For 12 point defects in crystals that contain tin, the following table gives the maximum shift of a host atom and outward shift of the neighbours. These values come from calculations with PBE, carried out in the unnamed code.

```json
[
  {"crystal": "Si2GeSn", "crystal structure": "R3m", "defect": "Sn vacancy, cell of 51 atoms", "max. shift of a host atom (Å)": 0.695, "mean outward shift of neighbours (Å)": -0.54},
  {"crystal": "Si3Ge3Sn2", "crystal structure": "Cm", "defect": "Si vacancy (site 1 of 3), cell of 31 atoms", "max. shift of a host atom (Å)": 0.595, "mean outward shift of neighbours (Å)": -0.40},
  {"crystal": "SiSn3", "crystal structure": "P-4m2", "defect": "Si vacancy, cell of 31 atoms", "max. shift of a host atom (Å)": 0.458, "mean outward shift of neighbours (Å)": -0.40},
  {"crystal": "Ag5SnPbO6", "crystal structure": "P312", "defect": "O vacancy, cell of 25 atoms", "max. shift of a host atom (Å)": 0.449, "mean outward shift of neighbours (Å)": -0.07},
  {"crystal": "Mo6SnS8", "crystal structure": "R-3", "defect": "Sn-on-Mo antisite, cell of 30 atoms", "max. shift of a host atom (Å)": 0.406, "mean outward shift of neighbours (Å)": 0.11},
  {"crystal": "Si4SnC5", "crystal structure": "I-4m2", "defect": "C vacancy (site 3 of 3), cell of 49 atoms", "max. shift of a host atom (Å)": 0.213, "mean outward shift of neighbours (Å)": -0.07},
  {"crystal": "SiGe4SnN8", "crystal structure": "P1", "defect": "N vacancy (site 2 of 8), cell of 27 atoms", "max. shift of a host atom (Å)": 0.184, "mean outward shift of neighbours (Å)": -0.07},
  {"crystal": "Zn2GeSnO6", "crystal structure": "R3", "defect": "Ge-on-Zn antisite (site 1 of 2), cell of 40 atoms", "max. shift of a host atom (Å)": 0.152, "mean outward shift of neighbours (Å)": 0.15},
  {"crystal": "Ba2TiSnO6", "crystal structure": "Amm2", "defect": "Ba vacancy, cell of 29 atoms", "max. shift of a host atom (Å)": 0.143, "mean outward shift of neighbours (Å)": 0.07},
  {"crystal": "SnPb2Se3", "crystal structure": "P-3m1", "defect": "Sn vacancy, cell of 23 atoms", "max. shift of a host atom (Å)": 0.117, "mean outward shift of neighbours (Å)": 0.03},
  {"crystal": "Ag3Au3Sn2", "crystal structure": "Amm2", "defect": "Au-on-Sn antisite (site 1 of 2), cell of 32 atoms", "max. shift of a host atom (Å)": 0.100, "mean outward shift of neighbours (Å)": -0.05},
  {"crystal": "Sn", "crystal structure": "fcc", "defect": "Sn vacancy, cell of 26 atoms", "max. shift of a host atom (Å)": 0.014, "mean outward shift of neighbours (Å)": -0.01}
]
```

As a tendency, the crystals whose maximum shift of a host atom is larger show a smaller outward shift of the neighbours, even if a few do not fit. A counterexample is provided by the Sn-on-Mo antisite in Mo6SnS8, whose maximum shift of a host atom of 0.406 Å is larger than the 0.100 Å of the Au-on-Sn antisite in Ag3Au3Sn2, while its outward shift of the neighbours (0.11 Å) is nevertheless larger than the -0.05 Å of the Au-on-Sn antisite in Ag3Au3Sn2. The maximum shift of a host atom ranges from 0.014 Å for the Sn vacancy in Sn up to 0.695 Å for the Sn vacancy in Si2GeSn, so these two crystals mark the smallest and the largest maximum shift of a host atom in the table. Grouping the table in two, the 5 crystals that contain silicon reach a mean maximum shift of a host atom of 0.429 Å, and the other crystals one of 0.197 Å.